**Calculated density, elastic constant C44, elastic constant C11 and transverse speed of sound for crystals that contain copper**

This table collects calculated density, elastic constant C44, elastic constant C11 and transverse speed of sound for 15 crystals that contain copper. The method throughout is PBEsol, and the program is VASP.

| crystal | structure | density (g/cm³) | C44 (GPa) | C11 (GPa) | transverse speed of sound (km/s) |
|---|---|---|---|---|---|
| InCuO | P4_322 | 6.053 | 8 | 59 | 0.71 |
| Cu2CN2 | I4/mmm | 4.666 | 18 | 145 | 2.36 |
| Tl2CuAgTe4 | I-4 | 7.002 | 20 | 54 | 1.43 |
| In2Cu | CdI2 type | 8.088 | 23 | 71 | 1.43 |
| MgCu2 | P6/mmm | 5.978 | 31 | 184 | 2.60 |
| InCd2CuS4 | I-42m | 4.853 | 31 | 83 | 2.10 |
| Sr2NiCuAs2 | P-6m2 | 5.782 | 37 | 149 | 2.67 |
| Al2InCuO4 | P-6m2 | 5.671 | 44 | 302 | 3.88 |
| Al3CuAs2S2 | P-4m2 | 3.648 | 46 | 144 | 3.15 |
| ZnCuP | half-Heusler | 6.063 | 48 | 143 | 2.46 |
| ZnCu | NiAs type | 8.621 | 51 | 184 | 2.36 |
| Hf2Cu | I4/mmm | 12.923 | 77 | 219 | 2.17 |
| Al3NiCu | P-3m1 | 4.831 | 87 | 234 | 4.23 |
| NiCu3 | Cu3Au type | 9.366 | 98 | 219 | 2.52 |
| CuRu5 | P-6m2 | 11.976 | 115 | 557 | 3.56 |

Of the crystals listed, Al3NiCu has the highest transverse speed of sound, at 4.23 km/s, and InCuO has the lowest transverse speed of sound, at 0.71 km/s. The elastic constant C11 and the transverse speed of sound tend to go together here. Where the elastic constant C11 is higher, the transverse speed of sound is mostly higher as well.

Compare Hf2Cu with Al3CuAs2S2: the elastic constant C11 of Hf2Cu is higher (219 GPa against 144 GPa), while its transverse speed of sound is lower (2.17 km/s against 3.15 km/s). This runs against the tendency. The 3 crystals that contain aluminium have a mean transverse speed of sound of 3.75 km/s. For the others the mean is 2.20 km/s.